For 11 crystals that contain oxygen, the effective hole mass, density and mean nearest-neighbour distance were calculated with SCAN, using VASP 6.6.1. The table collects the results. Mean atomic masses are given by the formula of each crystal and are not results of the calculations.

\begin{tabular}{lrrrr}
\hline
crystal & mean atomic mass (u) & hole mass (mₑ) & density (g/cm³) & mean nearest-neighbour distance (Å) \\
\hline
LuYO3 (P3m1) & 62.4 & 0.933 & 7.9 & 2.24 \\
KGaSiO4 (P6\_3) & 28.7 & 2.550 & 3.2 & 1.83 \\
CaTiO3 (Amm2) & 27.2 & 1.281 & 3.9 & 1.99 \\
CaZrAl2O6 (R32) & 28.1 & 1.011 & 4.8 & 1.93 \\
ScBO3 (R-3c) & 20.8 & 1.728 & 3.4 & 1.53 \\
HfSn3O8 (P-42m) & 55.2 & 1.306 & 8.2 & 2.02 \\
LiTaO3 (R3c) & 47.2 & 1.810 & 7.5 & 1.93 \\
ZrSnO3 (cubic perovskite) & 51.6 & 0.417 & 6.0 & 2.24 \\
Sr2HfO4 (I4/mmm) & 59.7 & 1.513 & 6.6 & 2.16 \\
ZrAlAg2BO6 (R3m) & 40.1 & 3.181 & 5.2 & 1.78 \\
Sr3PbO4 (Pm-3m) & 66.8 & 0.176 & 6.4 & 2.58 \\
\hline
\end{tabular}

As a rule, though not without exceptions, a larger effective hole mass goes with a smaller mean nearest-neighbour distance in this table. Compare Sr2HfO4 with CaZrAl2O6: a larger effective hole mass for Sr2HfO4 (1.513 mₑ against 1.011 mₑ) comes with a larger mean nearest-neighbour distance (2.16 Å against 1.93 Å).

Another exception: KGaSiO4 has a larger effective hole mass than ScBO3 (2.550 mₑ against 1.728 mₑ), yet its mean nearest-neighbour distance is larger, 1.83 Å compared with 1.53 Å. The effective hole mass ranges from 0.176 mₑ for Sr3PbO4 to 3.181 mₑ for ZrAlAg2BO6.